# Computed band gaps across crystals of space group C2/m

For 16 crystals of space group C2/m we calculated the band gaps with PBE+D3(BJ) in VASP, and the results are in the table below. All geometries were relaxed with PBEsol beforehand. The mean atomic mass column is taken from the formula rather than from the calculations.

```json
[
  {"crystal": "Li4GaIn2As", "mean atomic mass (u)": 50.26, "band gap (eV)": 0.000},
  {"crystal": "Li8AlGaIn4As2", "mean atomic mass (u)": 47.58, "band gap (eV)": 0.000},
  {"crystal": "CdAuP3", "mean atomic mass (u)": 80.46, "band gap (eV)": 0.000},
  {"crystal": "Al2Cu3", "mean atomic mass (u)": 48.92, "band gap (eV)": 0.000},
  {"crystal": "Li4AlIn2As", "mean atomic mass (u)": 44.91, "band gap (eV)": 0.000},
  {"crystal": "Cu2As2O7", "mean atomic mass (u)": 35.36, "band gap (eV)": 0.000},
  {"crystal": "AgBiO2", "mean atomic mass (u)": 87.21, "band gap (eV)": 1.119},
  {"crystal": "Li3AlGa2S6", "mean atomic mass (u)": 31.63, "band gap (eV)": 1.510},
  {"crystal": "Cd2As2O7", "mean atomic mass (u)": 44.24, "band gap (eV)": 1.837},
  {"crystal": "AlInO3", "mean atomic mass (u)": 37.96, "band gap (eV)": 2.629},
  {"crystal": "SiGeO4", "mean atomic mass (u)": 27.45, "band gap (eV)": 2.998},
  {"crystal": "Na3Li3CdBr8", "mean atomic mass (u)": 56.10, "band gap (eV)": 3.393},
  {"crystal": "Al4SnO8", "mean atomic mass (u)": 27.28, "band gap (eV)": 3.598},
  {"crystal": "Si3GeO8", "mean atomic mass (u)": 23.74, "band gap (eV)": 3.909},
  {"crystal": "Li3AlGa2O6", "mean atomic mass (u)": 23.60, "band gap (eV)": 4.536},
  {"crystal": "Li2AlGaO4", "mean atomic mass (u)": 21.82, "band gap (eV)": 4.872}
]
```

There is a rough trend that the band gap is smaller where the mean atomic mass is higher. Na3Li3CdBr8 and Cu2As2O7 go the other way. Although the mean atomic mass of Na3Li3CdBr8 (56.10 u) is higher than that of Cu2As2O7 (35.36 u), the band gap of Na3Li3CdBr8 (3.393 eV) is larger than that of Cu2As2O7 (0.000 eV). If we split the table, the 5 crystals that contain arsenic average 0.367 eV in band gap, and the remaining ones 2.597 eV.